**Calculated values of band gap, density and volume per atom for crystals of space group P2_1/c**

This table collects calculated values of band gap, density and volume per atom for 14 crystals of space group P2_1/c. The calculations used PBEsol as implemented in VASP.

| crystal | band gap (eV) | density (g/cm³) | volume per atom (Å³) |
|---|---|---|---|
| Ti2SeS | 0.00 | 5.45 | 15.7 |
| Ag3O4 | 0.00 | 7.14 | 12.9 |
| ZrSe2 | 0.16 | 6.07 | 22.7 |
| ZrO2 | 3.57 | 5.86 | 11.6 |
| IrMoO4 | 0.00 | 8.91 | 10.9 |
| RhBi2 | 0.00 | 11.92 | 24.2 |
| CoAuTe4 | 0.00 | 9.21 | 23.0 |
| MgGeN2 | 2.41 | 4.18 | 12.4 |
| ZrS2 | 0.48 | 4.33 | 19.9 |
| MgVBiO5 | 3.04 | 5.45 | 13.9 |
| Na3BN2 | 1.68 | 2.18 | 13.7 |
| Sr2HfNbO6 | 0.00 | 6.85 | 13.2 |
| TaSbO | 0.00 | 10.12 | 17.4 |
| HfSe2 | 0.38 | 8.36 | 22.3 |

The band gap and the density broadly run in opposite directions. One exception is HfSe2. Its band gap of 0.38 eV exceeds the 0.00 eV of Ti2SeS, but its density (8.36 g/cm³) is higher than that of Ti2SeS (5.45 g/cm³). The comparison of ZrO2 and ZrS2 likewise runs against the tendency. ZrO2 has a band gap of 3.57 eV, which is larger than the 0.48 eV of ZrS2. Its density of 5.86 g/cm³ is nevertheless higher than the 4.33 g/cm³ of ZrS2. The series ZrO2 5.86 g/cm³, ZrS2 4.33 g/cm³, ZrSe2 6.07 g/cm³ replaces one element by its heavier homologues. The density shows no steady trend along it.

Calculations with PBEsol usually underestimate band gaps compared with measurement.